Band gap, formation energy and mean nearest-neighbour distance for crystals of space group P-3m1 that contain fluorine

I calculated the band gap, formation energy and mean nearest-neighbour distance of 15 crystals of space group P-3m1 that contain fluorine with r2SCAN, using VASP, and put the results in the table below.

| crystal | band gap (eV) | formation energy (eV/atom) | mean nearest-neighbour distance (Å) |
|---|---|---|---|
| Cs3Cd2PbF9 | 3.8 | −2.7329 | 2.446 |
| RbKZrF6 | 7.5 | −3.6839 | 2.193 |
| TiTl2F6 | 4.0 | −3.0102 | 2.107 |
| Ca2NF | 1.9 | −2.1655 | 2.445 |
| K3Mg2CdF9 | 6.3 | −3.2991 | 2.172 |
| K2TiF6 | 5.4 | −3.5429 | 2.077 |
| Ag8O3F | 0.0 | −0.2802 | 2.322 |
| Ca2PF | 0.7 | −2.0392 | 2.796 |
| Ag8OF3 | 0.0 | −0.6753 | 2.384 |
| K3MgCd2F9 | 4.9 | −2.9906 | 2.249 |
| CsRbZrF6 | 7.6 | −3.6978 | 2.237 |
| Ca2AsF | 0.4 | −2.0140 | 2.856 |
| KAgF2 | 2.2 | −1.9870 | 2.535 |
| Cs3CdPb2F9 | 4.3 | −2.7293 | 2.507 |
| Cd2NF | 0.0 | −0.5366 | 2.391 |

As a rough trend, the entries with a larger band gap have a lower formation energy. It doesn't hold for every pair. For KAgF2 I get a band gap of 2.2 eV and a formation energy of −1.9870 eV/atom, for Ca2PF a band gap of 0.7 eV and a formation energy of −2.0392 eV/atom, so KAgF2 has the larger band gap but its formation energy is higher.

The formation energy climbs steadily along Ca2NF −2.1655 eV/atom, Ca2PF −2.0392 eV/atom, Ca2AsF −2.0140 eV/atom, where the only change is one element moving down the group. Taking only the 3 crystals that contain silver, the average formation energy is −0.9808 eV/atom. The remaining crystals average −2.7035 eV/atom.